# Computed values of density of states near the Fermi level and Fermi velocity, crystals of three elements

This table holds the calculated density of states near the Fermi level and Fermi velocity of 17 crystals of three elements. The calculations were done in FLEUR MaX-R8.1 at the LDA level. Before these calculations, all structures were relaxed with PBE. No calculation is involved in the mean atomic mass. It is fixed by the formula.

| crystal | DOS within 0.2 eV of the Fermi level (states/eV per atom) | mean Fermi velocity (×10⁵ m/s) | mean atomic mass (u) |
|---|---|---|---|
| Cd2AgAu (Heusler) | 0.26 | 14.18 | 132.41 |
| TlCdAg2 (Pmm2) | 0.31 | 9.91 | 133.13 |
| HfNbC2 (R-3m) | 0.32 | 6.31 | 73.85 |
| ZrWN (P3m1) | 0.33 | 6.08 | 96.36 |
| SrAlGe (P-6m2) | 0.43 | 5.90 | 62.41 |
| TiTaSi2 (Immm) | 0.49 | 5.41 | 71.25 |
| Sc2GaPt (Heusler) | 0.62 | 4.60 | 88.68 |
| Al2CoCu (P4/mmm) | 0.54 | 4.26 | 44.11 |
| ZrNbN2 (P-6m2) | 0.39 | 4.20 | 53.04 |
| Cd2TeSe (Amm2) | 0.20 | 4.11 | 107.85 |
| Zr2NCl (P-6m2) | 0.37 | 3.96 | 57.98 |
| InHF (half-Heusler) | 0.52 | 3.49 | 44.94 |
| NiIrSi (half-Heusler) | 0.87 | 3.44 | 93.00 |
| Nb2CN (Imm2) | 0.52 | 3.37 | 52.96 |
| Ti2AlGa (Cmmm) | 0.87 | 3.15 | 48.11 |
| Zn2FeSi (Heusler) | 1.05 | 2.60 | 53.67 |
| ZrRuN2 (P-3m1) | 0.72 | 2.24 | 55.08 |

The density of states near the Fermi level and the Fermi velocity tend to move in opposite directions: where the density of states near the Fermi level is higher, the Fermi velocity is usually lower. SrAlGe and Cd2TeSe go against this tendency. With a density of states near the Fermi level of 0.43 states/eV per atom, SrAlGe is above Cd2TeSe (0.20 states/eV per atom), while the Fermi velocity of SrAlGe, 5.90 ×10⁵ m/s, is higher than that of Cd2TeSe, 4.11 ×10⁵ m/s. The highest Fermi velocity in the table belongs to Cd2AgAu, with 14.18 ×10⁵ m/s, and the lowest to ZrRuN2, with 2.24 ×10⁵ m/s.